Worked example: maximum atomic spin moment and maximum gap near the Fermi level of aluminium vacancies

This exercise uses 10 aluminium vacancies. Their maximum atomic spin moment and maximum gap near the Fermi level come from calculations with PBEsol in GPAW.

```json
[
  {"crystal": "Al2SeS", "crystal structure": "–", "defect": "Al vacancy (next to 1 Al and 3 Se), sheet, cell of 35 atoms", "max. spin moment of an atom (μB)": 0.05, "max. gap near the Fermi level (eV)": 1.56},
  {"crystal": "LaAlO3", "crystal structure": "R-3c", "defect": "Al vacancy, cell of 39 atoms", "max. spin moment of an atom (μB)": 0.15, "max. gap near the Fermi level (eV)": 3.91},
  {"crystal": "Al4Bi2O9", "crystal structure": "Pbam", "defect": "Al vacancy (4-fold site), cell of 29 atoms", "max. spin moment of an atom (μB)": 0.40, "max. gap near the Fermi level (eV)": 1.97},
  {"crystal": "Al2CdS4", "crystal structure": "I-4", "defect": "Al vacancy (site 1 of 2), cell of 34 atoms", "max. spin moment of an atom (μB)": 0.11, "max. gap near the Fermi level (eV)": 1.32},
  {"crystal": "Al2Ga3As5", "crystal structure": "R3m", "defect": "Al vacancy (site 1 of 2), cell of 29 atoms", "max. spin moment of an atom (μB)": 0.11, "max. gap near the Fermi level (eV)": 0.26},
  {"crystal": "LiAlH4", "crystal structure": "Cmm2", "defect": "Al vacancy, +0.75% biaxial strain in the (110) plane, cell of 47 atoms", "max. spin moment of an atom (μB)": 0.16, "max. gap near the Fermi level (eV)": 1.67},
  {"crystal": "AlN", "crystal structure": "wurtzite", "defect": "Al vacancy, −0.5% biaxial strain in the (0001) plane, cell of 35 atoms", "max. spin moment of an atom (μB)": 0.22, "max. gap near the Fermi level (eV)": 3.31},
  {"crystal": "AlF3", "crystal structure": "Cmcm", "defect": "Al vacancy (site 1 of 2), cell of 23 atoms", "max. spin moment of an atom (μB)": 0.39, "max. gap near the Fermi level (eV)": 6.77},
  {"crystal": "Al3As2P", "crystal structure": "I-4m2", "defect": "Al vacancy (next to 4 As), cell of 29 atoms", "max. spin moment of an atom (μB)": 0.07, "max. gap near the Fermi level (eV)": 1.02},
  {"crystal": "Al4GeO8", "crystal structure": "C2/m", "defect": "Al vacancy (4-fold site), cell of 25 atoms", "max. spin moment of an atom (μB)": 0.39, "max. gap near the Fermi level (eV)": 3.62}
]
```

As a rule, the maximum gap near the Fermi level is larger in the crystals whose maximum atomic spin moment is larger. The rule is not strict. Not every pair follows the trend. Take the Al vacancy in Al4Bi2O9 and the Al vacancy in LaAlO3, with a maximum atomic spin moment of 0.40 μB and 0.15 μB. The maximum gap near the Fermi level values are 1.97 eV and 3.91 eV. So the maximum gap near the Fermi level of the Al vacancy in Al4Bi2O9 is smaller, against the trend. The Al vacancy in AlF3 has the largest maximum gap near the Fermi level in the table, 6.77 eV. The smallest maximum gap near the Fermi level belongs to the Al vacancy in Al2Ga3As5, with 0.26 eV.